### A table of surface energy and mean nearest-neighbour distance for films with (001) faces that contain oxygen

I ran PET-MAD-S 1.6+D3(BJ) calculations in UPET for 10 films with (001) faces that contain oxygen, and the table below gives the surface energy and mean nearest-neighbour distance that came out of them.

```
crystal       crystal structure    film  surface energy (J/m²)  mean nearest-neighbour distance (Å)
Sr2TiO4(001)             I4/mmm  18.8 Å                  0.940                                2.118
ZrHfO4(001)                P2_1  15.7 Å                  3.070                                2.036
SnO2(001)                rutile   6.4 Å                  2.164                                1.979
TaNO(001)                  C2/m  19.2 Å                  1.398                                1.935
TiO2(001)                  C2/m  19.0 Å                  0.764                                1.846
BiVO4(001)               I4_1/a  11.6 Å                  0.608                                1.816
Al4GeO8(001)               C2/m  15.1 Å                  1.953                                1.780
LiAlO2(001)            P4_12_12   7.8 Å                  2.052                                1.749
Al2SiO5(001)               Cmcm   4.5 Å                  2.196                                1.728
KClO4(001)                 Pnma   7.3 Å                  0.236                                1.669
```

No crystal in the table has a mean nearest-neighbour distance above that of Sr2TiO4(001), which is 2.118 Å, or below that of KClO4(001), which is 1.669 Å. Sorting the table by mean nearest-neighbour distance does not bring the surface energy into any recognisable order.